### Maximum atomic spin moment, distance to the site's neighbours and change in volume per atom of point defects in crystals that contain arsenic: calculated values

The table lists the maximum atomic spin moment, distance to the site's neighbours and change in volume per atom of 11 point defects in crystals that contain arsenic, calculated with PBEsol in the unnamed code.

```json
[
  {"crystal": "AlAuAsBr", "crystal structure": "Cc", "defect": "Si-doped, cell of 32 atoms", "max. spin moment of an atom (μB)": 0.19, "mean distance to neighbours (Å)": 2.5792, "change in volume (%)": 0.1},
  {"crystal": "NaLiAsPN4", "crystal structure": "I-4", "defect": "C-doped, cell of 32 atoms", "max. spin moment of an atom (μB)": 0.34, "mean distance to neighbours (Å)": 1.8119, "change in volume (%)": 1.3},
  {"crystal": "Al6Sb3AsP2", "crystal structure": "Pmm2", "defect": "Ru-doped, cell of 48 atoms", "max. spin moment of an atom (μB)": 0.43, "mean distance to neighbours (Å)": 2.5246, "change in volume (%)": -0.5},
  {"crystal": "ZnGeAs2", "crystal structure": "I-42d", "defect": "Nb-doped, cell of 40 atoms", "max. spin moment of an atom (μB)": 0.54, "mean distance to neighbours (Å)": 2.4825, "change in volume (%)": 0.6},
  {"crystal": "Zn2CuAs2O8", "crystal structure": "P-1", "defect": "6.25% N", "max. spin moment of an atom (μB)": 0.62, "mean distance to neighbours (Å)": 1.7932, "change in volume (%)": 0.2},
  {"crystal": "AlGa2InAs4", "crystal structure": "P-4m2", "defect": "Ti-doped, cell of 32 atoms", "max. spin moment of an atom (μB)": 0.65, "mean distance to neighbours (Å)": 2.4929, "change in volume (%)": -0.9},
  {"crystal": "Al6SbAs5", "crystal structure": "P3m1", "defect": "Ti-doped, cell of 48 atoms", "max. spin moment of an atom (μB)": 0.69, "mean distance to neighbours (Å)": 2.4971, "change in volume (%)": 0.3},
  {"crystal": "SrPdAs", "crystal structure": "P6_3/mmc", "defect": "Co-doped, cell of 24 atoms", "max. spin moment of an atom (μB)": 1.48, "mean distance to neighbours (Å)": 2.2884, "change in volume (%)": -1.2},
  {"crystal": "BaNi2As2O8", "crystal structure": "R-3", "defect": "Ir-doped, cell of 52 atoms", "max. spin moment of an atom (μB)": 1.57, "mean distance to neighbours (Å)": 1.8668, "change in volume (%)": 0.5},
  {"crystal": "GaAs", "crystal structure": "I-4m2", "defect": "Er-doped, +3% biaxial strain in the (001) plane, cell of 32 atoms", "max. spin moment of an atom (μB)": 2.64, "mean distance to neighbours (Å)": 2.7367, "change in volume (%)": 1.4},
  {"crystal": "EuAl2GaAs", "crystal structure": "P3m1", "defect": "Fe-doped, cell of 30 atoms", "max. spin moment of an atom (μB)": 6.68, "mean distance to neighbours (Å)": 2.5292, "change in volume (%)": -1.4}
]
```

The maximum atomic spin moment and the distance to the site's neighbours did not follow each other in any evident way. The 3 crystals that contain gallium had a mean maximum atomic spin moment of 3.32 μB, compared with 0.73 μB for the others. The extremes of the maximum atomic spin moment were 6.68 μB for Fe-doped EuAl2GaAs and 0.19 μB for Si-doped AlAuAsBr.